# Calculated density and volume per atom for crystals of three elements

The table below lists 10 crystals of three elements with their density and volume per atom, all of them calculated with MACE-MPA-0 in MACE.

| crystal | density (g/cm³) | volume per atom (Å³) |
|---|---|---|
| Nb6AuPt (Pm-3) | 11.15 | 17.7 |
| HfTaO4 (P4/mmm) | 11.00 | 10.7 |
| Hf3WO8 (P-4m2) | 10.59 | 11.1 |
| TaBiO4 (I4_1/a) | 9.21 | 13.6 |
| Bi2Te2O (P4/nmm) | 7.73 | 29.6 |
| La4As3N (Pm-3m) | 6.05 | 27.3 |
| LiDySe2 (R-3m) | 5.81 | 23.4 |
| Cd4Te3Se (Cm) | 5.39 | 35.1 |
| Ti2ZnSi (Pmmm) | 5.30 | 14.8 |
| YAl2N3 (P-3m1) | 4.86 | 10.5 |

Sorting by density leaves the volumes per atom scattered, so for this set there is no clear link between them. Density comes straight from two numbers: the mean atomic mass divided by the volume per atom. Taking the mass in u and the volume in Å³, we multiply by 1.6605 to get g/cm³. The density of Cd4Te3Se is 5.39 g/cm³ and that of Ti2ZnSi is 5.30 g/cm³, about the same. Their volumes per atom, though, come out quite different: 35.1 Å³ and 14.8 Å³.